Table of lattice parameter a and formation energy for crystals of space group P3m1 that contain carbon

Calculated lattice parameter a and formation energy (method LDA, code SIESTA 5.4.2) are tabulated for 14 crystals of space group P3m1 that contain carbon.

| crystal | a (Å) | formation energy (eV/atom) |
|---|---|---|
| SiSn3C4 | 3.0617 | 0.7864 |
| HfSiC2 | 3.2878 | -0.1102 |
| SiGeSn3C3 | 3.2330 | 0.4725 |
| ZrTa5CN5 | 2.9752 | -1.6182 |
| ZrNb5CN5 | 2.9941 | -1.6379 |
| Si8GeC7 | 3.0507 | -0.1178 |
| HfNb2CN2 | 3.1342 | -1.5256 |
| Ge2PbC3 | 3.3761 | 0.9755 |
| Nb3VC2 | 3.0495 | -0.5069 |
| SiSnPbC | 3.2469 | 0.3807 |
| TaGeSnC | 3.2236 | 0.3808 |
| ZrV5CN5 | 2.8188 | -1.5028 |
| SiPb3C2 | 3.3376 | 0.8275 |
| ZrGeSnC | 3.4452 | 0.4253 |

Crystals with a higher formation energy tend to have a larger lattice parameter a as well. SiSn3C4 has a higher formation energy than HfSiC2, 0.7864 eV/atom against -0.1102 eV/atom, but a smaller lattice parameter a, 3.0617 Å against 3.2878 Å. This runs against the trend. In the table, ZrV5CN5 has the smallest lattice parameter a, 2.8188 Å, and ZrGeSnC the largest, 3.4452 Å.